Results for crystals of space group Cm: transverse speed of sound and mean nearest-neighbour distance

Calculations with PET-OMAD-S in UPET 0.3.1 provide the transverse speed of sound and mean nearest-neighbour distance of 17 crystals of space group Cm, which are set out in the table below. Whereas the other quantities were calculated, the mean atomic mass is obtained directly from the formula of each crystal.

| crystal | transverse speed of sound (km/s) | mean atomic mass (u) | mean nearest-neighbour distance (Å) |
|---|---|---|---|
| Cd6HgTe6Se | 1.468 | 122.83 | 2.76 |
| MgCd6Te6Se | 1.538 | 110.24 | 2.75 |
| Mg2ZnHgTe4 | 1.556 | 103.12 | 2.72 |
| Sc3SbTe5Se | 1.809 | 97.36 | 2.82 |
| Cd4Se3S | 1.642 | 89.83 | 2.58 |
| Ge11Sn3 | 2.362 | 82.50 | 2.49 |
| In5AsP2N2 | 2.452 | 73.90 | 2.30 |
| Ga2In4As3N3 | 2.211 | 72.13 | 2.21 |
| Al2Ga2InAs5 | 2.636 | 68.28 | 2.47 |
| MgZn4HgSe2S4 | 2.177 | 64.38 | 2.37 |
| Al2Ga2Se5S | 2.220 | 62.03 | 2.40 |
| Si4Ge5Sn | 2.952 | 59.42 | 2.42 |
| Mg4Zn2Te3S3 | 2.050 | 58.91 | 2.47 |
| AlGaIn3N5 | 3.247 | 51.12 | 1.99 |
| Si4GeSnPbC5 | 3.701 | 47.58 | 2.00 |
| Sc2AsN | 2.381 | 44.71 | 2.21 |
| Si9SnC2 | 2.721 | 32.96 | 2.10 |

In most cases, a crystal whose mean nearest-neighbour distance is larger than that of another has the lower transverse speed of sound of the two, though some pairs depart from this pattern. The comparison between Al2Ga2InAs5 and Ga2In4As3N3 does not fit this picture. The mean nearest-neighbour distance of Al2Ga2InAs5 is 2.47 Å, larger than the 2.21 Å of Ga2In4As3N3, but the transverse speed of sound of Al2Ga2InAs5 is higher, at 2.636 km/s compared with 2.211 km/s. For the 3 crystals that contain silicon, the transverse speed of sound averages 3.125 km/s, whereas for the remaining crystals it averages 2.125 km/s. The highest transverse speed of sound in the table is found for Si4GeSnPbC5, namely 3.701 km/s, and the lowest for Cd6HgTe6Se, namely 1.468 km/s.